Below are 13 point defects in crystals that contain silicon with their change in volume per atom and distance to the site's neighbours, all calculated with PET-OMat-S using UPET 0.3.1.

```
crystal	crystal structure	defect	change in volume (%)	mean distance to neighbours (Å)
SiO2	P3_221	11.1% Sb	6.682	1.987
K2CdSiSe4	I-4	Bi-doped, cell of 32 atoms	1.851	2.934
Co3NiSi8	Pmmm	Ge-doped, cell of 24 atoms	1.302	2.370
Si7Ge3	Imm2	7.14% Ga	1.196	2.416
Si7C	P-43m	B-doped, cell of 32 atoms	1.078	2.095
TiSi2C3	P3m1	Hf-doped, cell of 48 atoms	0.980	2.105
NiPdSi2	Pmn2_1	Ag-doped, cell of 32 atoms	0.835	2.654
Si3Ge	Fmm2	4.17% P	-0.392	2.380
SiC	I-4m2	3.7% B, +1% biaxial strain in the (001) plane	-0.572	1.776
Ti3TaSi3Ge	Pmm2	V-doped, cell of 32 atoms	-0.594	2.793
Mo5SiB2	I4/mcm	5% Cr	-1.097	2.339
Si7Sn	R3	25% Al	-1.306	2.514
Si7Ge	Pm	14.3% P	-2.139	2.343
```

Across this table, distance to the site's neighbours and change in volume per atom vary without a clear connection. The largest distance to the site's neighbours belongs to Bi-doped K2CdSiSe4, at 2.934 Å, and the smallest distance to the site's neighbours to SiC with 3.7% B, at 1.776 Å. The mean distance to the site's neighbours is 1.992 Å among the 3 crystals that contain carbon and 2.473 Å among the rest.